The table below lists the maximum atomic spin moment, distance to the site's neighbours, change in volume per atom and gap between filled and empty levels of 9 point defects in crystals that contain oxygen, all calculated with r2SCAN in the unnamed plane-wave code.

```
crystal	crystal structure	defect	max. spin moment of an atom (μB)	mean distance to neighbours (Å)	change in volume (%)	gap between filled and empty levels (eV)
LiTaO3	R3c	25% Te	0.2	2.0519	1.2	0.04
Sr3Ti2O7	I4/mmm	In-doped, cell of 48 atoms	0.1	2.0929	2.2	0.00
VCr2AlO6	R3	Ga-doped, cell of 40 atoms	2.5	1.9908	0.8	0.91
ScB3O6	C2	Pb-doped, cell of 40 atoms	0.2	2.3357	1.9	0.46
Al2O3	C2/m	Cd-doped, cell of 40 atoms	0.3	2.0556	3.2	0.00
MgZnO2	P3m1	Cu-doped, cell of 36 atoms	0.7	1.9807	-0.1	0.72
ZrO2	Pca2_1	12.5% Ca	0.5	2.3733	3.2	0.16
MgSiO3	Cmcm	B-doped, cell of 60 atoms	0.5	1.9607	1.2	0.48
LaAlO3	R-3c	Hg-doped, cell of 70 atoms	0.2	2.1503	3.0	0.00
```

Looking down the columns, crystals with a larger change in volume per atom usually show a smaller gap between filled and empty levels. For ZrO2 with 12.5% Ca and In-doped Sr3Ti2O7, the change in volume per atom is 3.2 % and 2.2 %, and the gap between filled and empty levels is 0.16 eV and 0.00 eV. Here the crystal with the larger change in volume per atom has the larger gap between filled and empty levels, against the tendency.